### Calculated mean nearest-neighbour distance and electron affinity of sheets that contain selenium

Listed below are 9 sheets that contain selenium with their mean nearest-neighbour distance and electron affinity, as obtained from vdW-DF-cx calculations in SIESTA 5.4.2.

```
crystal                   form  mean nearest-neighbour distance (Å)  electron affinity (eV)
GaSe      parallel, Se over Se                                 2.48                   3.875
MoTeSe                4 layers                                 2.62                   3.739
GeSnSe4           single layer                                 2.64                   5.661
GaInSe2               2 layers                                 2.59                   4.732
GeSe              single layer                                 2.58                   3.452
Bi2TeSe2  parallel, Se over Se                                 2.97                   4.822
InSe                  2 layers                                 2.68                   4.601
MgIn2Se4          single layer                                 2.60                   4.452
Ge2SeS                2 layers                                 2.51                   3.664
```

Crystals with a larger electron affinity tend to have a larger mean nearest-neighbour distance. An exception is GaSe: its electron affinity is larger than that of GeSe (3.875 eV against 3.452 eV), but its mean nearest-neighbour distance is smaller (2.48 Å against 2.58 Å). The largest mean nearest-neighbour distance in the table belongs to Bi2TeSe2 (2.97 Å), the smallest mean nearest-neighbour distance to GaSe (2.48 Å).